### Calculated minimum direct gaps of crystals that contain zinc

We report the minimum direct gaps of 10 crystals that contain zinc. The values were obtained from PBE calculations in ABINIT. Structural relaxation was carried out earlier with a separate method, PBEsol. The mean atomic mass follows from the formula alone and does not come from the calculations.

| crystal | structure | minimum direct gap (eV) | mean atomic mass (u) |
|---|---|---|---|
| ZnCO3 | R-3c | 4.7 | 25.1 |
| ZnSiO3 | Ibam | 3.7 | 28.3 |
| ScZnAlO4 | R3m | 3.3 | 28.8 |
| MgZnO2 | R3m | 1.8 | 30.4 |
| CaZnO2 | R-3m | 3.2 | 34.4 |
| CaZnO2 | P3m1 | 1.8 | 34.4 |
| Zn4S3O | P3m1 | 0.8 | 46.7 |
| Zn2SeS | P-4m2 | 1.7 | 60.4 |
| ZnCdSe2 | P3m1 | 0.8 | 83.9 |
| ZnCdTe2 | P-4m2 | 0.9 | 108.2 |

Crystals with a larger minimum direct gap tend to have a lower mean atomic mass. The tendency does not hold for CaZnO2 (R-3m) and MgZnO2. Although CaZnO2 (R-3m) has a larger minimum direct gap, 3.2 eV compared with 1.8 eV, its mean atomic mass of 34.4 u is higher than the 30.4 u of MgZnO2. For the 7 crystals that contain oxygen, the mean minimum direct gap is 2.8 eV. The remaining crystals average 1.1 eV.